Density, density of states near the Fermi level and Fermi velocity calculated for elemental crystals

This memo collects calculated density, density of states near the Fermi level and Fermi velocity for 9 elemental crystals. The calculations were run with PBEsol+SOC in VASP 6.6.1.

```
crystal  structure  density (g/cm³)  DOS within 0.2 eV of the Fermi level (states/eV per atom)  mean Fermi velocity (×10⁵ m/s)
Sc             hcp              3.2                                                        1.9                             2.4
Ti             bcc              4.8                                                        2.2                             3.1
Ta             hcp             16.6                                                        1.3                             4.7
Ir             hcp             22.5                                                        1.2                             4.9
Mo             fcc             10.2                                                        1.2                             5.5
W              bcc             19.6                                                        0.4                             8.1
K              bcc              0.9                                                        0.8                             8.1
Li             bcc              0.6                                                        0.5                             8.3
Cu             fcc              9.3                                                        0.3                            11.0
```

There is no clear connection between the Fermi velocity and the density of these crystals. The highest density in the table belongs to Ir (22.5 g/cm³), and the lowest belongs to Li (0.6 g/cm³).